**Table of change in volume per atom and distance to the site's neighbours for point defects in crystals that contain gallium**

VASP calculations with PBEsol supplied the change in volume per atom and distance to the site's neighbours of the 16 point defects in crystals that contain gallium tabulated below.

| crystal | crystal structure | defect | change in volume (%) | mean distance to neighbours (Å) |
|---|---|---|---|---|
| Al2Ga3Sb5 | R3m | Pb-doped, cell of 30 atoms | 2.719 | 2.92 |
| Ga2InN3 | P6_3mc | Sn-doped, cell of 36 atoms | 2.448 | 2.11 |
| Sc2Al3GaN6 | Amm2 | 16.7% C | 2.114 | 2.14 |
| Ti3Ga | P6_3/mmc | In-doped, cell of 24 atoms | 1.903 | 2.86 |
| Al7GaSb4As4 | Cm | 14.3% Cd | 1.365 | 2.70 |
| GaCuSe2 | I-42d | Ge-doped, cell of 32 atoms | 1.010 | 2.54 |
| GaP | wurtzite | 5.56% Cd | 1.008 | 2.48 |
| AlGa2N3 | P3m1 | 4.17% C | 0.525 | 1.96 |
| Ga3SbAs2 | Imm2 | 25% S | 0.379 | 2.46 |
| GaNi6Si | P4/mmm | Cu-doped, cell of 32 atoms | 0.295 | 2.51 |
| Ga2SbP | P-4m2 | 6.25% Ge | 0.262 | 2.41 |
| Al3Ga2InP6 | Pm | Zn-doped, cell of 24 atoms | −0.310 | 2.36 |
| GaInP2 | R3m | Hg-doped, cell of 28 atoms | −0.470 | 2.49 |
| Ga3Sb2As | Imm2 | Zn-doped, cell of 30 atoms | −0.616 | 2.54 |
| Al2GaAs3 | Imm2 | 25% Si | −0.681 | 2.41 |
| GaAlP2 | Cm | 12.5% Ni, +0.8% biaxial strain in the (001) plane | −1.145 | 2.22 |

The distance to the site's neighbours gives little guide to the change in volume per atom here. A mean distance to the site's neighbours of 2.07 Å holds for the 3 crystals that contain nitrogen. For the remaining crystals it is 2.53 Å.